Computed mean nearest-neighbour distance and lattice parameter c of selected crystals of space group P-3m1 that contain fluorine

For 7 crystals of space group P-3m1 that contain fluorine, the table reports the mean nearest-neighbour distance and lattice parameter c, computed at the SevenNet-l3i5+D3(BJ) level in SevenNet 0.13.0. Unlike the other columns, the mean atomic mass is obtained from the formula alone.

| crystal | mean nearest-neighbour distance (Å) | mean atomic mass (u) | c (Å) |
|---|---|---|---|
| CdF2 | 2.308 | 50.1 | 10.258 |
| CsRbSnF6 | 2.240 | 50.1 | 9.909 |
| LuScF6 | 2.145 | 41.7 | 8.306 |
| GdScF6 | 2.183 | 39.5 | 8.504 |
| LaScF6 | 2.221 | 37.2 | 8.690 |
| ScInF6 | 2.137 | 34.2 | 8.219 |
| YScF6 | 2.169 | 31.0 | 8.436 |

Sorted by the lattice parameter c, the crystals appear in exactly the same order as when sorted by the mean nearest-neighbour distance. CdF2 shows the largest lattice parameter c in the set, 10.258 Å, while ScInF6 shows the smallest, 8.219 Å.